PBE calculations in VASP supply the longitudinal speed of sound, Young's modulus and density for the 7 crystals that contain scandium of this table.

```
crystal	structure	longitudinal speed of sound (km/s)	Young's modulus (GPa)	density (g/cm³)
ScInN2	P4/mmm	7.185	276.53	6.32
ScCd	CsCl type	4.355	84.90	5.87
ScCuSeO	Pmm2	5.229	109.91	5.14
Sc3GaN4	P4/mmm	8.885	338.62	4.84
Mg3ScAg4	Im-3m	4.047	62.97	5.95
YScN2	I4_1/amd	8.091	291.40	5.10
ScAl2GaN4	Pm	8.411	210.47	3.93
```

As a rule, the density is lower where the longitudinal speed of sound is higher, with some exceptions. One exception is ScInN2. It has a higher longitudinal speed of sound than ScCd, 7.185 km/s against 4.355 km/s, but a higher density, 6.32 g/cm³ against 5.87 g/cm³. The density ranges from 3.93 g/cm³ for ScAl2GaN4 to 6.32 g/cm³ for ScInN2.